**Calculated density, minimum optical phonon frequency, elastic constant C13 and volume per atom, crystals of space group P3m1**

For 10 crystals of space group P3m1, the density, minimum optical phonon frequency, elastic constant C13 and volume per atom were calculated with MACE-MPA-0 in MACE 0.3.16 and collected in the table below.

```
crystal     density (g/cm³)  min. optical phonon at Γ (cm⁻¹)  C13 (GPa)  volume per atom (Å³)
CoPb2TeSe2              8.3                            29.97      41.61                 25.18
Al2CoCu                 5.5                            32.74      84.84                 13.35
Co8Pd3Ir3              12.6                            25.12     113.99                 12.88
LuYO3                   7.8                           111.07     104.10                 13.27
TaSi2C3                 6.4                            51.60     116.63                 11.85
MgCo2O3                 4.3                            62.39     100.13                 12.34
SrCeO3                  5.8                           101.68      62.58                 15.72
NbCdSb2                 6.5                            25.24      30.62                 28.82
ZrTiMo4N6               8.1                            69.33     216.21                 10.40
LaGdO3                  7.4                            90.14      78.95                 15.52
```

A higher elastic constant C13 tended to go with a smaller volume per atom in this table. An example that did not follow was Co8Pd3Ir3 against MgCo2O3. The elastic constant C13 was 113.99 GPa for Co8Pd3Ir3 and 100.13 GPa for MgCo2O3, yet the volume per atom of Co8Pd3Ir3 (12.88 Å³) was larger than that of MgCo2O3 (12.34 Å³). The elastic constant C13 was highest for ZrTiMo4N6 and lowest for NbCdSb2, with values of 216.21 GPa and 30.62 GPa.